## Calculated change in volume per atom, gap between filled and empty levels and maximum atomic spin moment of point defects in crystals that contain hafnium

The table lists the change in volume per atom, gap between filled and empty levels and maximum atomic spin moment of 8 point defects in crystals that contain hafnium. All values were calculated with PBEsol in VASP 6.6.1.

```
crystal    crystal structure                      defect  change in volume (%)  gap between filled and empty levels (eV)  max. spin moment of an atom (μB)
HfTi3O8                   Pm   N-doped, cell of 24 atoms                   0.5                                     0.331                             0.448
ZrHfO4                P2_1/m                     6.25% N                   0.7                                     0.125                             0.421
HfO2                  P2_1/c                     12.5% F                   3.1                                     0.075                             0.209
HfSiO4              I4_1/amd  Ba-doped, cell of 48 atoms                   4.2                                     0.019                             0.165
Zr3HfO8                P-4m2                     12.5% N                   2.5                                     0.000                             0.510
HfTiO4              P2_12_12  Ta-doped, cell of 24 atoms                   0.0                                     0.000                             0.261
ZrHf3O8                I-42m   V-doped, cell of 24 atoms                  -0.2                                     0.000                             0.924
Hf2FeNiO6                 R3                      25% Ga                  -5.5                                     0.000                             3.791
```

Change in volume per atom and maximum atomic spin moment mostly run in opposite directions. A larger change in volume per atom usually comes with a smaller maximum atomic spin moment. Compare Zr3HfO8 with 12.5% N with Ta-doped HfTiO4. The change in volume per atom of Zr3HfO8 with 12.5% N is larger, at 2.5 % against 0.0 %. But its maximum atomic spin moment is larger, at 0.510 μB against 0.261 μB. The maximum atomic spin moment is largest for Hf2FeNiO6 with 25% Ga, at 3.791 μB, and smallest for Ba-doped HfSiO4, at 0.165 μB.